Here we gather the calculated electron affinity, ionisation energy and band gap of 7 sheets that contain cadmium. Every value was obtained with r2SCAN+rVV10 using VASP. Before these calculations, the crystal structures had been relaxed with a different method, namely PBE+D3(BJ).

| crystal | form | electron affinity (eV) | ionisation energy (eV) | band gap (eV) |
|---|---|---|---|---|
| CdF2 | turned 180°, F over F | 5.028 | 9.25 | 4.22 |
| CdHgBr4 | single layer | 4.783 | 7.37 | 2.59 |
| Sc2CdSe4 | single layer | 4.104 | 5.67 | 1.57 |
| CdCl2 | parallel, Cl over Cd | 3.984 | 8.37 | 4.38 |
| CdGeI4 | 3 layers | 3.873 | 6.05 | 2.18 |
| CdI2 | single layer | 3.763 | 6.61 | 2.85 |
| MgCdCl4 | single layer | 3.396 | 8.29 | 4.90 |

A general trend links the two properties, in that a higher ionisation energy usually comes with a larger band gap. CdF2 and MgCdCl4 run against this tendency. CdF2 has the higher ionisation energy (9.25 eV against 8.29 eV), while its band gap of 4.22 eV is smaller than the 4.90 eV of MgCdCl4. Of all the crystals in the table, MgCdCl4 has the largest band gap, at 4.90 eV, whereas Sc2CdSe4 has the smallest band gap, at 1.57 eV.